Each row is one of 7 point defects in crystals that contain copper. The columns give maximum atomic spin moment and defect formation energy. Every value was calculated with PBEsol, using VASP 6.6.1.

| crystal | crystal structure | defect | max. spin moment of an atom (μB) | defect formation energy (eV) |
|---|---|---|---|---|
| NiCu | R-3m | H interstitial, cell of 33 atoms | 0.005 | -0.18 |
| CrCuS2 | R3m | Cr-on-Cu antisite, cell of 28 atoms | 3.043 | 0.74 |
| Mg2ZnCuO4 | P-6m2 | O vacancy (next to 3 Cu and 2 Mg), cell of 31 atoms | 0.388 | 2.73 |
| MnCuSb | I-4m2 | Sb vacancy, cell of 23 atoms | 3.920 | 2.90 |
| TiCoCuO4 | Imma | Co-on-Ti antisite, cell of 28 atoms | 0.136 | 5.30 |
| In2CuO4 | spinel | In vacancy, cell of 27 atoms | 0.766 | 6.10 |
| AlGaCu2O4 | C2/m | Al vacancy, +2.4% biaxial strain in the (10-10) plane, cell of 31 atoms | 0.276 | 9.60 |

The Al vacancy in AlGaCu2O4 has the highest defect formation energy in the table: 9.60 eV. The H interstitial in NiCu has the lowest: -0.18 eV. The maximum atomic spin moment and the defect formation energy show no clear relation in this table. Split the table by whether the crystals contain oxygen. The 4 that do average 5.93 eV in defect formation energy. The rest average 1.15 eV.